Listed here are 7 crystals that contain sulfur together with their density, band gap and mean nearest-neighbour distance, which were obtained from LDA+U calculations in Quantum ESPRESSO.

```
crystal,structure,density (g/cm³),band gap (eV),mean nearest-neighbour distance (Å)
HfTiS6,Pm,4.71,0.8,2.2877
MgZn3S4,P3m1,3.72,2.3,2.3114
Zn4SeS3,P3m1,4.66,1.7,2.3130
HfS3,P2_1/m,5.93,0.8,2.3266
TiS2,Fd-3m,3.33,0.0,2.4059
Cd4SeS3,P3m1,5.24,0.6,2.5109
Hg4SeS3,P3m1,7.97,0.0,2.5337
```

Crystals with a larger mean nearest-neighbour distance tend to have a smaller band gap. Compared with HfTiS6, Zn4SeS3 has a larger mean nearest-neighbour distance (2.3130 Å vs. 2.2877 Å) and still a larger band gap (1.7 eV vs. 0.8 eV), contrary to the trend.